## Calculated minimum direct gap, mean nearest-neighbour distance and density of crystals that contain lead

For 11 crystals that contain lead, the minimum direct gap, mean nearest-neighbour distance and density were calculated with r2SCAN+rVV10 using VASP. The results are given below.

| crystal | structure | minimum direct gap (eV) | mean nearest-neighbour distance (Å) | density (g/cm³) |
|---|---|---|---|---|
| PbTeO3 | P2_1/m | 2.61 | 2.005 | 7.467 |
| GePbO2 | P4mm | 2.27 | 2.120 | 8.204 |
| Ba2TiPbO6 | P4mm | 1.97 | 2.144 | 7.268 |
| ZnPb3O4 | P4mm | 1.99 | 2.200 | 8.703 |
| SnPbO2 | Pmma | 0.55 | 2.234 | 7.917 |
| SnPbSeS | P-6m2 | 0.93 | 2.691 | 5.101 |
| PbSnS2 | P3m1 | 1.12 | 2.742 | 5.170 |
| ScPbPBr2 | P-6m2 | 1.32 | 2.831 | 4.032 |
| In2Pb2Se5 | P-3m1 | 0.74 | 2.862 | 7.102 |
| SnPb2Se2S | Immm | 0.16 | 2.971 | 7.329 |
| PbTe | NiAs type | 0.41 | 3.265 | 8.013 |

The minimum direct gap ranges from 0.16 eV for SnPb2Se2S to 2.61 eV for PbTeO3. As a rule, though with exceptions, the crystals with a larger mean nearest-neighbour distance have a smaller minimum direct gap. ScPbPBr2 and SnPbO2 run against this tendency: ScPbPBr2 has the larger mean nearest-neighbour distance (2.831 Å against 2.234 Å), yet its minimum direct gap is larger (1.32 eV against 0.55 eV). The mean nearest-neighbour distance of ZnPb3O4 (2.200 Å) is close to that of SnPbO2 (2.234 Å), whereas the minimum direct gap differs markedly, at 1.99 eV and 0.55 eV. Averaged over the 5 crystals that contain oxygen, the minimum direct gap is 1.88 eV, against 0.78 eV for the rest.